The table below lists the Fermi velocity and volume per atom of 8 crystals that contain boron, all calculated with vdW-DF-C09 in SIESTA 5.4.2.

```
crystal  structure  mean Fermi velocity (×10⁵ m/s)  volume per atom (Å³)
GaBPN         P3m1                            12.0                  13.0
MoB           Cmcm                             5.8                  10.3
CrB           Cmcm                             3.4                   8.2
InBSbAs        R3m                             9.0                  21.4
BSbN2          R3m                             5.0                  10.9
ZrHfB2      P4/mmm                             6.6                  14.2
BSbP2         P3m1                            11.8                  17.9
BSbAsP         R3m                            12.6                  18.6
```

The Fermi velocity ranges from 3.4 ×10⁵ m/s for CrB up to 12.6 ×10⁵ m/s for BSbAsP. There is a general tendency for the Fermi velocity to be higher where the volume per atom is larger. InBSbAs goes against this. Its volume per atom is larger than that of GaBPN (21.4 Å³ against 13.0 Å³), yet its Fermi velocity is lower (9.0 ×10⁵ m/s against 12.0 ×10⁵ m/s). If the table is split into the 3 crystals that contain phosphorus and the remainder, the mean Fermi velocity is 12.1 ×10⁵ m/s for the first group and 6.0 ×10⁵ m/s for the second.